Product of resistivity and mean free path, volume per atom and longitudinal speed of sound for a set of crystals with the Heusler structure

This table covers 9 crystals with the Heusler structure. The columns give product of resistivity and mean free path, volume per atom and longitudinal speed of sound, calculated with PBE using VASP.

```
crystal  resistivity × mean free path (×10⁻¹⁶ Ω m²)  volume per atom (Å³)  longitudinal speed of sound (km/s)
TiGa2Ag                                       10.28                 16.77                               3.871
MgScAg2                                       10.52                 19.34                               4.247
Sc2CuAg                                       10.77                 18.93                               4.743
TiTaMo2                                        5.05                 16.39                               4.939
LiMg2Ga                                       18.62                 18.57                               4.941
ScInNi2                                        9.37                 15.52                               5.044
RuWMo2                                         5.10                 15.51                               5.518
TiNbRu2                                        9.74                 15.30                               5.828
FeCo2Si                                        8.45                 11.09                               6.381
```

The volume per atom ranges from 11.09 Å³ for FeCo2Si to 19.34 Å³ for MgScAg2. Sorting by the volume per atom roughly sorts the crystals by the longitudinal speed of sound in reverse. Sc2CuAg and TiGa2Ag go against the tendency. The volume per atom is larger for Sc2CuAg, at 18.93 Å³ against 16.77 Å³. Its longitudinal speed of sound is still higher, at 4.743 km/s against 3.871 km/s. The 3 crystals that contain silver have a mean volume per atom of 18.35 Å³. The others average 15.40 Å³. Measured volumes are usually slightly smaller than those from PBE. This makes the calculated densities slightly too low.